Oxygen-doped crystals that contain carbon: distance to the site's neighbours and density of states near the Fermi level

Below are the distance to the site's neighbours and density of states near the Fermi level of 6 oxygen-doped crystals that contain carbon. All values were calculated at the HSE06 level with the unnamed plane-wave code.

```
crystal  crystal structure                     defect  mean distance to neighbours (Å)  DOS within 0.4 eV of the Fermi level (states/eV per atom)
Y3SnC                Pm-3m  O-doped, cell of 35 atoms                             2.45                                                        0.4
Sc2C             CdI2 type  O-doped, cell of 27 atoms                             2.29                                                        0.6
Hf8CN4                R-3m  O-doped, cell of 26 atoms                             2.28                                                        0.4
Ti2AlC            P6_3/mmc  O-doped, cell of 32 atoms                             2.10                                                        0.3
B13C2                 R-3m  O-doped, cell of 60 atoms                             1.88                                                        0.1
YC2                 I4/mmm  O-doped, cell of 24 atoms                             1.43                                                        0.2
```

Of the crystals listed, O-doped Sc2C has the highest density of states near the Fermi level, at 0.6 states/eV per atom, while O-doped B13C2 has the lowest, at 0.1 states/eV per atom. There is a general tendency for the distance to the site's neighbours to be larger in crystals whose density of states near the Fermi level is higher, with some departures. This does not hold for O-doped Sc2C and O-doped Y3SnC. Although the density of states near the Fermi level of O-doped Sc2C is higher (0.6 states/eV per atom compared with 0.4 states/eV per atom), its distance to the site's neighbours is smaller (2.29 Å compared with 2.45 Å).